**Elastic constant C44 and density for a set of crystals of space group P3m1**

For this exercise I calculated the elastic constant C44 and density of 12 crystals of space group P3m1 with PET-OMat-S+D3(BJ), running UPET, and collected the results in the table below. The mean atomic mass in the table is not a result of the calculations. It follows from the formula alone.

```
crystal	C44 (GPa)	mean atomic mass (u)	density (g/cm³)
MgSiN2	65.26	20	3.09
MgGeN2	57.34	31	4.32
Si3SnC4	124.55	31	4.48
MgSnN2	49.90	43	5.04
VSnS4	7.21	50	4.13
Zn2BrCl3	5.73	53	3.94
Zn3TeS2	21.80	65	4.83
Ga8TeSe7	9.00	77	5.10
ZrHfSnSe6	13.03	96	6.40
Ga2InSb3	20.48	103	5.56
HgCdSe2	11.46	118	6.71
CdPbI4	5.76	138	5.97
```

Crystals with a higher mean atomic mass mostly have a lower elastic constant C44. Among the exceptions I count Ga2InSb3 and VSnS4. Here the crystal with the higher mean atomic mass, Ga2InSb3 (103 u against 50 u), has the higher elastic constant C44 (20.48 GPa against 7.21 GPa). A mean elastic constant C44 of 57.50 GPa holds for the 3 crystals that contain magnesium, and one of 24.34 GPa for all others. Along MgSiN2 65.26 GPa, MgGeN2 57.34 GPa, MgSnN2 49.90 GPa only one element is replaced, each time by the next one down the same group, and the elastic constant C44 goes down every time.